VASP 6.6.1 calculations with PBE+U provided the maximum atomic spin moment and formation energy of the 6 crystals that contain iron in the table.

\begin{tabular}{lrrr}
\hline
crystal & structure & max. spin moment of an atom (μB) & formation energy (eV/atom) \\
\hline
FeCo4AgO8 & R3m & 4.20 & -1.23 \\
LiAlFeF6 & P321 & 3.80 & -3.32 \\
Fe5AgO8 & Pmna & 4.24 & -1.48 \\
FeSb2O4 & P4\_2/mbc & 3.74 & -1.71 \\
CdFeCoO4 & Imma & 4.29 & -1.47 \\
CsZrFeO4 & Imm2 & 4.19 & -2.63 \\
\hline
\end{tabular}

A higher formation energy tends to accompany a larger maximum atomic spin moment, though not in every case. Although FeCo4AgO8 has a higher formation energy than Fe5AgO8 (-1.23 eV/atom and -1.48 eV/atom), its maximum atomic spin moment of 4.20 μB is smaller than the 4.24 μB of Fe5AgO8. The maximum atomic spin moment ranges from 3.74 μB for FeSb2O4 to 4.29 μB for CdFeCoO4.